### Young's modulus and elastic constant C11 across crystals of four elements

This brief covers 14 crystals of four elements. For each, it gives Young's modulus and elastic constant C11. The values come from PET-MAD-S 1.6 calculations run in UPET 0.3.1. Whether each crystal can be made is not shown here. Some are purely hypothetical.

```
crystal              Young's modulus (GPa)  C11 (GPa)
Zr2HfTi2N5 (I4/mmm)                 341.54        406
Hf6AlSiC4 (P-6m2)                   277.79        316
ZrHfW2C2 (P3m1)                     212.20        398
Ti3W2MoSi3 (I4mm)                   181.28        258
TiCuAgRu (I-4m2)                    121.59        221
BaRh2AsP (I4mm)                     100.95        156
LuYAuOs (F-43m)                      99.28        142
AlIn2As2P (I-4m2)                    80.24        112
AlIn5As2P4 (P3m1)                    75.09         97
AlGa2InSb4 (R3m)                     64.38         84
Hg3PtTeSe3 (P4/mmm)                  55.77        106
Rb2NaBiF6 (P4/mmm)                   48.61        121
ScZn2Te3F (P-6m2)                    44.60        100
BeSn2PbAs4 (I-4)                     11.24         60
```

The trend is positive. A higher elastic constant C11 usually comes with a higher Young's modulus. Rb2NaBiF6 and AlIn5As2P4 form an exception. Rb2NaBiF6 has a higher elastic constant C11 (121 GPa against 97 GPa). Its Young's modulus is lower all the same (48.61 GPa against 75.09 GPa). A mean Young's modulus of 277.18 GPa holds for the 3 crystals that contain hafnium. The remaining ones average 80.28 GPa.